This table covers 7 crystals with the rock-salt structure and gives density and elastic constant C44 for each. The values come from rVV10 calculations run in VASP.

```
crystal  density (g/cm³)  C44 (GPa)
TiC                 4.80     164.44
VC                  5.70     182.01
ZrC                 6.43     148.65
LaN                 6.66      71.48
ThN                11.46      74.67
HfC                12.36     166.80
TaC                13.96     166.43
```

No clear link between density and elastic constant C44 appears here.